### Work function and surface energy for films that contain platinum

The table below covers 8 films that contain platinum. For each one it gives the work function and surface energy as I computed them with r2SCAN in GPAW.

| crystal | crystal structure | film | work function (eV) | surface energy (J/m²) |
|---|---|---|---|---|
| PtO2(001) | Pnnm | 6.3 Å | 5.7 | 2.53 |
| ZrTiPt2Si2(100) | Pmn2_1 | 7.7 Å | 4.5 | 2.35 |
| Cu2Pt(010) | P2_1/m | 4.0 Å | 4.8 | 1.94 |
| YGaPt(10-10) | P-62m | 6.3 Å | 3.1 | 1.56 |
| MgAlPt2(001) | P2_1 | 5.0 Å | 4.1 | 1.28 |
| BaPtSi3(100) | I4mm | 8.8 Å | 3.6 | 0.83 |
| LiCdPtSn(110) | F-43m | 6.9 Å | 4.2 | 0.75 |
| BaPt(11-20) | NiAs type | 12.5 Å | 2.5 | 0.73 |

PtO2(001) has the largest work function in the table at 5.7 eV, and BaPt(11-20) has the smallest work function at 2.5 eV. I see a tendency for a higher surface energy to come with a larger work function, with a few entries that don't follow it. One case that doesn't fit is YGaPt(10-10) compared with LiCdPtSn(110). The surface energy of YGaPt(10-10) is 1.56 J/m² and that of LiCdPtSn(110) is 0.75 J/m², but the work function of YGaPt(10-10) (3.1 eV) is smaller than the 4.2 eV of LiCdPtSn(110).